The table lists 9 antimony-doped crystals that contain bismuth. For each one it gives the distance to the site's neighbours, substitution energy and change in volume per atom. All values were calculated with PET-OMat-S in UPET 0.3.1.

```
crystal    crystal structure                                                               defect  mean distance to neighbours (Å)  substitution energy (eV)  change in volume (%)
NaSn2BiO6                 R3                                           Sb-doped, cell of 30 atoms                            2.081                     1.172                   0.9
Au4PbBi                I-4m2  Sb-doped, −0.8% biaxial strain in the (001) plane, cell of 24 atoms                            3.379                     0.257                  -0.3
CsBi2            cubic Laves                                           Sb-doped, cell of 24 atoms                            3.433                     0.030                   0.0
LiBi                  P4/mmm                                           Sb-doped, cell of 32 atoms                            3.201                    -0.085                  -0.7
Ba4Bi3                 I-43d                                           Sb-doped, cell of 28 atoms                            3.675                    -0.281                  -0.4
PtBi               NiAs type                                           Sb-doped, cell of 32 atoms                            2.801                    -0.296                  -0.6
Li2MgBi               P4/mmm                                           Sb-doped, cell of 32 atoms                            3.064                    -0.343                  -0.9
GaCu2Bi                P-6m2                                           Sb-doped, cell of 32 atoms                            2.639                    -0.409                  -0.8
CaMg2Bi2               P-3m1                                           Sb-doped, cell of 30 atoms                            3.080                    -0.472                  -0.6
```

The change in volume per atom ranges from -0.9 % for Sb-doped Li2MgBi up to 0.9 % for Sb-doped NaSn2BiO6. There is a clear trend. A larger change in volume per atom tends to come with a higher substitution energy. A few crystals may break it. Sb-doped CaMg2Bi2 and Sb-doped Li2MgBi go against the trend. The change in volume per atom is -0.6 % for Sb-doped CaMg2Bi2 and -0.9 % for Sb-doped Li2MgBi. But the substitution energy is -0.472 eV for Sb-doped CaMg2Bi2 and -0.343 eV for Sb-doped Li2MgBi, so it is lower for Sb-doped CaMg2Bi2. The defect energies refer to the pure elements as the source and sink of atoms. The defects themselves are neutral.